## Computed mean nearest-neighbour distance and work function across films with (001) faces

For 6 films with (001) faces, we calculated the mean nearest-neighbour distance and work function with r2SCAN as implemented in the unnamed plane-wave code.

```
crystal      crystal structure    film  mean nearest-neighbour distance (Å)  work function (eV)
YC2(001)                I4/mmm  15.4 Å                               1.6629                 4.2
ThN(001)             rock salt  15.4 Å                               2.4769                 2.3
CrBr2(001)              rutile   5.6 Å                               2.5502                 5.7
YS(001)              rock salt  16.4 Å                               2.6983                 2.2
ScAs(001)            rock salt  13.5 Å                               2.6999                 4.3
Hf2Ta3(001)               C2/m   8.7 Å                               2.7532                 3.4
```

No consistent trend connects the work function with the mean nearest-neighbour distance in this table. CrBr2(001) shows the largest work function, 5.7 eV. At the other end, YS(001) has the smallest work function, 2.2 eV.